# Mean nearest-neighbour distance and surface energy of films that contain cadmium

For 10 films that contain cadmium we calculated the mean nearest-neighbour distance and surface energy with SevenNet-l3i5, using SevenNet 0.13.0. The results are collected in the table below.

| crystal | crystal structure | film | mean nearest-neighbour distance (Å) | surface energy (J/m²) |
|---|---|---|---|---|
| MgZnCd2S2O2(110) | Amm2 | 7.0 Å | 2.0735 | 0.626 |
| CdAg2(001) | Immm | 18.0 Å | 2.9289 | 0.825 |
| Cd2SeS(11-20) | R-3m | 4.0 Å | 2.5340 | 0.274 |
| CdPtPb(100) | P4/nmm | 11.8 Å | 2.8037 | 0.455 |
| CdSO4(100) | Pmn2_1 | 16.4 Å | 1.6185 | 0.322 |
| HgCdTe2(11-20) | P3m1 | 6.9 Å | 2.8213 | 0.113 |
| CdO(001) | rock salt | 11.7 Å | 2.3735 | 0.522 |
| CdHg4Te5(100) | I-4m2 | 4.7 Å | 2.7884 | 0.068 |
| ZnCdTe2(11-20) | P3m1 | 9.0 Å | 2.6900 | 0.138 |
| Cd2PCl(11-20) | R3m | 8.6 Å | 2.5018 | 0.199 |

Knowing the surface energy of a crystal in this set does not tell you much about its mean nearest-neighbour distance.